The values in the table were not taken from experiment but calculated with PBE in SIESTA 5.4.2: they gave the work function and mean nearest-neighbour distance of 18 films with (0001) faces.

```
crystal           crystal structure                     film  work function (eV)  mean nearest-neighbour distance (Å)
Sc2S2O(0001)                      –    7 Å, S at the surface                 5.5                               2.3319
Rh3W(0001)                 P6_3/mmc                    8.7 Å                 5.0                               2.6041
Ni3S2(0001)                     R32                    7.0 Å                 5.0                               2.2298
Re(0001)                   P6_3/mmc                   15.7 Å                 4.8                               2.6991
Sc2Se2O(0001)                     –   7 Å, Se at the surface                 4.8                               2.4251
Cu(0001)                        hcp                    8.2 Å                 4.7                               2.5476
TiTa(0001)                        –   9 Å, Ta at the surface                 4.5                               2.8773
Cu2Ag(0001)                       –   7 Å, Cu at the surface                 4.5                               2.7361
AlGa2Pt2(0001)                    –  10 Å, Al at the surface                 4.0                               2.5961
AlAg(0001)                        –  10 Å, Al at the surface                 4.0                               2.8649
Sb(0001)                          –  15 Å, Sb at the surface                 4.0                               2.9448
MgAl2(0001)                       –   7 Å, Al at the surface                 3.8                               2.9604
Al(0001)                   P6_3/mmc                    7.1 Å                 3.7                               2.8344
Mg3Ag(0001)                       –  12 Å, Ag at the surface                 3.5                               2.9869
In2Ag(0001)                       –   7 Å, In at the surface                 3.5                               2.8521
Mg15Zn2Ag3(0001)                  –  12 Å, Zn at the surface                 3.4                               3.0068
ScCdHg2(0001)                     –   7 Å, Hg at the surface                 2.7                               3.0695
Lu(0001)                        hcp                   16.4 Å                 2.7                               3.3679
```

When the crystals were compared by mean nearest-neighbour distance and by work function, a larger mean nearest-neighbour distance was mostly matched by a smaller work function. Comparing TiTa(0001) with Al(0001) gave a counterexample. The mean nearest-neighbour distance of TiTa(0001), 2.8773 Å, was larger than that of Al(0001), 2.8344 Å, whereas its work function, 4.5 eV, was larger than the 3.7 eV found for Al(0001). Likewise, Sb(0001) did not follow the pattern. Its mean nearest-neighbour distance was 2.9448 Å, larger than the 2.8521 Å of In2Ag(0001), while its work function was 4.0 eV and thus larger than the 3.5 eV found for In2Ag(0001). At one end of the range stood Lu(0001), with a mean nearest-neighbour distance of 3.3679 Å, the largest mean nearest-neighbour distance in the table. At the other end stood Ni3S2(0001), with 2.2298 Å.